The table below lists the mean nearest-neighbour distance, electron affinity and minimum direct gap of 10 films with (11-20) faces that contain phosphorus, as I calculated them with PBEsol in VASP 6.6.1.

| crystal | crystal structure | film | mean nearest-neighbour distance (Å) | electron affinity (eV) | minimum direct gap (eV) |
|---|---|---|---|---|---|
| Al2InPN2(11-20) | P3m1 | 3.5 Å | 1.92 | 3.79 | 2.17 |
| InBP2(11-20) | R3m | 7.3 Å | 2.08 | 4.48 | 0.75 |
| In3SbPN(11-20) | P3m1 | 4.0 Å | 2.33 | 3.80 | 1.37 |
| Al3Ga2AsP4(11-20) | R3m | 5.8 Å | 2.35 | 5.15 | 0.36 |
| Al3In2AsP4(11-20) | R3m | 4.0 Å | 2.35 | 3.77 | 2.09 |
| AlGaAsP(11-20) | – | 8 Å, As at the surface | 2.35 | 4.26 | 1.47 |
| Zn2PI(11-20) | R3m | 8.1 Å | 2.36 | 3.53 | 1.93 |
| Ga2InAs2P(11-20) | P3m1 | 6.1 Å | 2.43 | 4.79 | 0.63 |
| Al2In3P5(11-20) | R3m | 8.1 Å | 2.43 | 4.15 | 1.58 |
| In3AsP2(11-20) | P3m1 | 8.4 Å | 2.54 | 4.00 | 1.12 |

The mean nearest-neighbour distance of In3AsP2(11-20), 2.54 Å, is the largest in the table, and that of Al2InPN2(11-20), 1.92 Å, is the smallest. The minimum direct gap and the mean nearest-neighbour distance do not appear to be related in any clear way here.